## Table of ionisation energy and band gap for films that contain sulfur

The table below lists the ionisation energy and band gap of 9 films that contain sulfur, all calculated with LDA in VASP. Structural relaxation was carried out separately, with r2SCAN, ahead of these calculations.

| crystal | crystal structure | film | ionisation energy (eV) | band gap (eV) |
|---|---|---|---|---|
| KBiS2(11-20) | R-3m | 6.1 Å | 4.5 | 0.8 |
| Zn4TeSe2S(100) | I-42m | 14.2 Å | 5.0 | 0.7 |
| RuS2(001) | Pa-3 | 11.2 Å | 5.3 | 0.9 |
| HgGeS(11-20) | P3m1 | 5.3 Å | 5.6 | 1.0 |
| Zn2TeS(11-20) | R3m | 8.1 Å | 5.7 | 1.7 |
| SnSeS(110) | Imma | 10.6 Å | 6.0 | 0.5 |
| KCSN(010) | Pbcm | 16.4 Å | 6.2 | 4.0 |
| ZnS(110) | zinc blende | 11.6 Å | 6.2 | 2.2 |
| Lu2S3(0001) | R-3c | 12.0 Å | 7.3 | 2.2 |

Crystals with a larger band gap tend to have a higher ionisation energy as well, though not necessarily without exceptions. One exception is given by RuS2(001) and SnSeS(110): the band gap is larger for RuS2(001) (0.9 eV) than for SnSeS(110) (0.5 eV), while the ionisation energy is lower for RuS2(001) (5.3 eV) than for SnSeS(110) (6.0 eV). KCSN(010) has the largest band gap in the table, at 4.0 eV, and SnSeS(110) has the smallest band gap, at 0.5 eV.